**Table of Debye temperature and volume per atom: crystals of space group C2/m that contain silver**

The table below lists the Debye temperature and volume per atom of 15 crystals of space group C2/m that contain silver, calculated at the PET-OMAD-S level with UPET 0.3.1.

<table>
<tr><th>crystal</th><th>elastic Debye temperature (K)</th><th>volume per atom (Å³)</th></tr>
<tr><td>Cu6Ag</td><td>313</td><td>12.1</td></tr>
<tr><td>In2CoAg3O6</td><td>316</td><td>13.2</td></tr>
<tr><td>AlCuAg</td><td>321</td><td>14.3</td></tr>
<tr><td>Ag2Mo3</td><td>289</td><td>15.7</td></tr>
<tr><td>AgAuPt2</td><td>221</td><td>15.8</td></tr>
<tr><td>YAg2PS4</td><td>268</td><td>18.5</td></tr>
<tr><td>Ag2SbPS4</td><td>284</td><td>18.5</td></tr>
<tr><td>Li4AlAgSn2</td><td>248</td><td>19.0</td></tr>
<tr><td>LaAg2PS4</td><td>262</td><td>19.2</td></tr>
<tr><td>Na2Ag4S3</td><td>191</td><td>19.6</td></tr>
<tr><td>Zr4CuAg</td><td>266</td><td>19.7</td></tr>
<tr><td>Hf4InAg</td><td>187</td><td>20.8</td></tr>
<tr><td>La4AlAgSn2</td><td>195</td><td>27.1</td></tr>
<tr><td>K4Ag2AsP</td><td>207</td><td>28.1</td></tr>
<tr><td>K4AlAgSn2</td><td>164</td><td>34.3</td></tr>
</table>

Broadly, volume per atom and Debye temperature move in opposite directions: where the volume per atom is larger, the Debye temperature is usually lower. Zr4CuAg and AgAuPt2 are an exception: the volume per atom of Zr4CuAg is larger (19.7 Å³ against 15.8 Å³), but its Debye temperature of 266 K is higher than that of AgAuPt2 (221 K). Na2Ag4S3 and Zr4CuAg have nearly the same volume per atom (19.6 Å³ and 19.7 Å³) but clearly different Debye temperatures (191 K and 266 K).